### Calculated band gaps of crystals with the wurtzite structure

For this report I calculated the band gaps of 12 crystals with the wurtzite structure, using PBEsol in FLEUR MaX-R8.1, and the results are gathered in the table below. Prior to the calculations reported here, each structure was relaxed with PBE. The mean atomic mass is fixed by the formula, so it is not one of the calculated results.

```
crystal  band gap (eV)  mean atomic mass (u)
ZnO               0.64                 40.69
InN               0.00                 64.41
VN                0.00                 32.47
GaSb              0.00                 95.74
BAs               1.05                 42.87
ZnSe              1.06                 72.18
GeSn              0.00                 95.67
ZnS               1.94                 48.72
CuI               1.02                 95.22
SnC               0.78                 65.36
CuH               0.50                 32.28
PdS               0.00                 69.24
```

Along ZnO 0.64 eV, ZnS 1.94 eV, ZnSe 1.06 eV the band gap does not follow a single direction. For these crystals, the band gap and the mean atomic mass seem to vary independently of each other. If the table is split into the 3 crystals that contain zinc and the remainder, the mean band gap is 1.21 eV for the first group and 0.37 eV for the second.

Measured band gaps are usually larger than those calculated with PBEsol.